The table below lists the effective electron mass, density and effective hole mass of 7 crystals of space group P-4m2, as calculated with PBEsol in the unnamed code. Mean atomic masses are fixed by the chemical formula and therefore require no calculation.

| crystal | electron mass (mₑ) | density (g/cm³) | mean atomic mass (u) | hole mass (mₑ) |
|---|---|---|---|---|
| MgCdSe2 | 0.131 | 4.51 | 73.7 | 0.3 |
| CaZnO2 | 0.268 | 4.42 | 34.4 | 3.1 |
| ZnSiP2 | 0.362 | 3.46 | 38.9 | 0.3 |
| AlGa2InAs4 | 0.030 | 5.02 | 72.6 | 0.1 |
| MgZnCd2O4 | 0.108 | 5.69 | 47.3 | 0.3 |
| GeSn3O8 | 0.220 | 5.94 | 46.4 | 2.5 |
| Zn6Te5Se | 0.085 | 5.70 | 92.4 | 0.2 |

A larger effective electron mass is usually accompanied by a lower mean atomic mass in this table. Not every crystal fits. MgCdSe2 has a larger effective electron mass than AlGa2InAs4 (0.131 mₑ against 0.030 mₑ), but a higher mean atomic mass (73.7 u against 72.6 u). Of all the entries, ZnSiP2 shows the largest effective electron mass (0.362 mₑ) and AlGa2InAs4 the smallest (0.030 mₑ).